**Change in volume per atom and distance to the site's neighbours of point defects in crystals that contain boron**

The table below lists change in volume per atom and distance to the site's neighbours for 20 point defects in crystals that contain boron, all calculated with PET-OMat-S in UPET.

| crystal | crystal structure | defect | change in volume (%) | mean distance to neighbours (Å) |
|---|---|---|---|---|
| Al3GaB2N6 | P31m | 16.7% Hg | 6.9 | 2.2073 |
| AlBN2 | P-4m2 | Pb-doped, cell of 32 atoms | 3.7 | 2.0899 |
| ScNbB4 | Pmmm | S-doped, cell of 24 atoms | 3.2 | 1.9938 |
| FeNiB2 | Amm2 | Ga-doped, cell of 24 atoms | 2.7 | 2.2961 |
| AlBAs2 | P-4m2 | 12.5% Si | 2.6 | 2.4353 |
| AgBS2 | I-42d | 25% Pb | 2.3 | 2.8594 |
| B3AsP2 | Imm2 | Te-doped, cell of 30 atoms | 1.8 | 2.2252 |
| VBO4 | I-4 | F-doped, cell of 24 atoms | 1.5 | 1.5980 |
| MgScB4 | Pmmm | In-doped, cell of 24 atoms | 1.4 | 2.5718 |
| Ni23B6 | Fm-3m | Pt-doped, cell of 29 atoms | 1.4 | 2.4660 |
| RhBO3 | R-3c | Pt-doped, cell of 40 atoms | 0.7 | 2.0609 |
| B3As2P | Imm2 | Se-doped, cell of 30 atoms | 0.1 | 2.1217 |
| LuNi2B2C | I4/mmm | 10% Fe | 0.0 | 2.0152 |
| ThWB4 | Cmmm | Mo-doped, cell of 24 atoms | -0.1 | 2.4496 |
| YNi4B | P6/mmm | 16.7% C | -0.3 | 1.9814 |
| FeB4 | Pnnm | 3.12% C | -0.3 | 1.9040 |
| MoB2 | P6_3/mmc | 3.12% C | -0.3 | 1.6916 |
| Ga2InBP4 | P3m1 | Cd-doped, cell of 32 atoms | -0.7 | 2.4956 |
| YRu3B2 | P6/mmm | 25% C | -1.1 | 2.1569 |
| In3BAs4 | Pm | 8.33% Fe | -2.5 | 2.4757 |

AgBS2 with 25% Pb comes out with the largest distance to the site's neighbours, 2.8594 Å. The smallest distance to the site's neighbours belongs to F-doped VBO4, at 1.5980 Å. Sorting by change in volume per atom leaves the distance to the site's neighbours column without any clear trend.